We report the change in volume per atom and maximum gap near the Fermi level of 11 point defects in crystals that contain magnesium. Every value results from a calculation with PBE in VASP.

| crystal | crystal structure | defect | change in volume (%) | max. gap near the Fermi level (eV) |
|---|---|---|---|---|
| MgAs2H4O8 | P-1 | P-doped, cell of 30 atoms | -2.134 | 3.571 |
| MgZnO2 | P-4m2 | 12.5% Au | 2.012 | 0.977 |
| MgI2O6 | P2_1 | 8.33% F | 2.455 | 1.400 |
| BaMg2Bi2 | P-3m1 | Cs-doped, cell of 30 atoms | 1.499 | 0.463 |
| MgZn2O3 | Cm | Ga-doped, cell of 36 atoms | 0.683 | 1.199 |
| MgZnSe2 | P3m1 | Br-doped, cell of 32 atoms | 2.268 | 1.341 |
| MgZnTe2 | Cm | 25% Ag | -1.002 | 1.311 |
| Mg4Zn3O7 | R3m | 11.1% Ga | 1.403 | 1.767 |
| Mg2Zn3O5 | R3m | Cl-doped, cell of 30 atoms | 4.944 | 1.157 |
| MgHgSe2 | P-4m2 | Sb-doped, cell of 32 atoms | 1.430 | 0.325 |
| MgTe | zinc blende | 6.25% Sb | 1.917 | 1.520 |

P-doped MgAs2H4O8 has the largest maximum gap near the Fermi level in the table (3.571 eV), and Sb-doped MgHgSe2 has the smallest maximum gap near the Fermi level (0.325 eV). We find no clear trend linking the maximum gap near the Fermi level to the change in volume per atom across these crystals.